# The band gap, energy above the bulk and mean nearest-neighbour distance of sheets that contain bismuth

The table lists the band gap, energy above the bulk and mean nearest-neighbour distance of 10 sheets that contain bismuth. The values were calculated with rVV10 in the unnamed plane-wave code.

<table>
<tr><th>crystal</th><th>form</th><th>band gap (eV)</th><th>energy above the bulk (J/m²)</th><th>mean nearest-neighbour distance (Å)</th></tr>
<tr><td>Bi4Se3S3</td><td>2 layers</td><td>0.956</td><td>0.59</td><td>2.767</td></tr>
<tr><td>Bi2Se3</td><td>2 layers</td><td>0.884</td><td>0.56</td><td>2.823</td></tr>
<tr><td>BiSe2</td><td>single layer</td><td>1.057</td><td>0.51</td><td>2.638</td></tr>
<tr><td>Bi3SbTe5Se</td><td>2 layers</td><td>0.422</td><td>0.43</td><td>3.044</td></tr>
<tr><td>Bi5SbTe9</td><td>2 layers</td><td>0.457</td><td>0.42</td><td>3.129</td></tr>
<tr><td>Bi2Te3</td><td>3 layers</td><td>0.375</td><td>0.41</td><td>3.152</td></tr>
<tr><td>BiSb5Te6Se3</td><td>single layer</td><td>0.647</td><td>0.41</td><td>3.033</td></tr>
<tr><td>Bi4Sb2Te8S</td><td>single layer</td><td>0.699</td><td>0.41</td><td>3.073</td></tr>
<tr><td>GeBi2Te2S2</td><td>single layer</td><td>0.771</td><td>0.40</td><td>2.886</td></tr>
<tr><td>GeBiTe3</td><td>2 layers</td><td>0.453</td><td>0.38</td><td>2.725</td></tr>
</table>

The mean nearest-neighbour distance and the band gap tend to move in opposite directions. A larger mean nearest-neighbour distance usually goes with a smaller band gap. Compare Bi4Sb2Te8S and GeBiTe3. The mean nearest-neighbour distance is 3.073 Å for Bi4Sb2Te8S and 2.725 Å for GeBiTe3. The band gap is 0.699 eV for Bi4Sb2Te8S and 0.453 eV for GeBiTe3. So Bi4Sb2Te8S has the larger mean nearest-neighbour distance but the larger band gap. The band gap of BiSe2 is 1.057 eV. This is the largest value in the table. The band gap of Bi2Te3 is the smallest, at 0.375 eV.